### Crystals of three elements: minimum direct gaps

This report covers 8 crystals of three elements. Their minimum direct gaps were obtained from revPBE+D3(BJ) calculations carried out with GPAW 26.7.0. The crystal structures were relaxed beforehand with PBEsol, a different method from the one used for these values. The mean atomic mass is not a calculated property here. It is taken straight from the composition given by the formula.

```
crystal,structure,mean atomic mass (u),minimum direct gap (eV)
Bi2SeO2,I4/mmm,106,1.525
CsSrBr3,Pnma,92,4.987
Cd4Se3S,Cm,90,0.872
K4TeO5,P-1,36,2.187
ZnSiO3,Ibam,28,3.748
Mg4TeO7,F-43m,28,0.618
Li4TeO5,P-1,24,3.155
Be4TeO7,F-43m,23,1.208
```

In the minimum direct gap column the two ends are CsSrBr3 and Mg4TeO7: CsSrBr3 has the largest minimum direct gap with 4.987 eV, and Mg4TeO7 the smallest minimum direct gap with 0.618 eV. We looked for a trend between the minimum direct gap and the mean atomic mass here and found none worth stating.